**Calculated minimum direct gap, ionisation energy and electron affinity of films that contain germanium**

This table gives calculated values of the minimum direct gap, ionisation energy and electron affinity for 13 films that contain germanium, with every calculation done in GPAW 26.7.0 at the r2SCAN level.

```
crystal            crystal structure              film  minimum direct gap (eV)  ionisation energy (eV)  electron affinity (eV)
Ge5C(11-20)                     P3m1             3.8 Å                     0.86                    4.85                     4.3
SiGe2C(11-20)                   P3m1             7.1 Å                     0.68                    4.83                     4.6
CdGeAs2(110)                   I-42d             6.3 Å                     0.70                    5.36                     4.7
SiGeO4(001)                  P-42_1m            11.2 Å                     1.65                    6.69                     5.0
Al4GeO8(001)                    C2/m            22.8 Å                     2.83                    6.87                     4.0
ZnCu2GeSe2S2(010)             Pmn2_1            13.2 Å                     0.91                    5.01                     4.1
GeSnTe2(010)                      Cm             6.4 Å                     0.95                    4.85                     4.2
Si3Ge(010)                    Pmc2_1  20.1 Å, H-capped                     0.76                    4.45                     3.7
GeSn(10-10)                 wurtzite  11.2 Å, H-capped                     0.73                    4.50                     3.8
Si2GeSnC2(11-20)                P3m1             3.5 Å                     1.16                    5.22                     4.1
GeO2(100)                       Pbcn             6.5 Å                     2.73                    8.81                     6.2
SiGe2(101)                  I4_1/amd   7.7 Å, H-capped                     1.60                    4.69                     3.2
SiGe(11-20)                 wurtzite   3.9 Å, H-capped                     3.58                    5.69                     2.4
```

The minimum direct gap ranges from 0.68 eV for SiGe2C(11-20), which has the smallest minimum direct gap, up to 3.58 eV for SiGe(11-20), which has the largest minimum direct gap. Crystals with a larger minimum direct gap tend to have a higher ionisation energy as well, although this is a general tendency and not a strict rule. Not all crystals fit this pattern, as the case of SiGe2(101) and CdGeAs2(110) shows: the minimum direct gap of SiGe2(101) is larger (1.60 eV against 0.70 eV), while its ionisation energy is lower (4.69 eV against 5.36 eV). The same kind of deviation also appears for Si3Ge(010) and SiGe2C(11-20). Although Si3Ge(010) has the larger minimum direct gap, with 0.76 eV compared to 0.68 eV for SiGe2C(11-20), its ionisation energy is lower, at 4.45 eV against 4.83 eV.